For 12 films with (001) faces I computed the ionisation energy and mean nearest-neighbour distance with r2SCAN in the unnamed code, and the results are collected in the table below.

| crystal | crystal structure | film | ionisation energy (eV) | mean nearest-neighbour distance (Å) |
|---|---|---|---|---|
| TiO2(001) | rutile | 8.8 Å | 6.635 | 1.80 |
| GeO2(001) | rutile | 10.2 Å | 7.242 | 1.83 |
| AgIO4(001) | I4_1/a | 11.7 Å | 7.382 | 1.90 |
| BaMoO4(001) | I4_1/a | 6.3 Å | 6.980 | 1.93 |
| HfO2(001) | Pbca | 10.1 Å | 7.546 | 2.03 |
| LaYO3(001) | C2/m | 5.7 Å | 5.147 | 2.27 |
| BaTiS4(001) | C2/c | 11.1 Å | 5.449 | 2.32 |
| CdO(001) | rock salt | 14.1 Å | 4.979 | 2.35 |
| PdSe2(001) | Pa-3 | 6.3 Å | 5.285 | 2.47 |
| LaAs2(001) | P2_1/c | 10.2 Å | 3.648 | 2.67 |
| AgCl(001) | rock salt | 22.2 Å | 5.695 | 2.76 |
| MgTe(001) | rock salt | 9.0 Å | 5.268 | 2.90 |

Of all the entries, MgTe(001) shows the largest mean nearest-neighbour distance (2.90 Å) and TiO2(001) the smallest (1.80 Å). The ionisation energy and the mean nearest-neighbour distance broadly run against each other here: where the first is higher, the second is usually smaller. This does not hold for HfO2(001) and TiO2(001): the ionisation energy of HfO2(001) is higher (7.546 eV compared with 6.635 eV), but its mean nearest-neighbour distance is larger, 2.03 Å against 1.80 Å. AgCl(001) versus LaYO3(001) breaks the pattern too. Although AgCl(001) is the one with the higher ionisation energy (5.695 eV, where LaYO3(001) has 5.147 eV), its mean nearest-neighbour distance is larger, with 2.76 Å for AgCl(001) compared with 2.27 Å for LaYO3(001).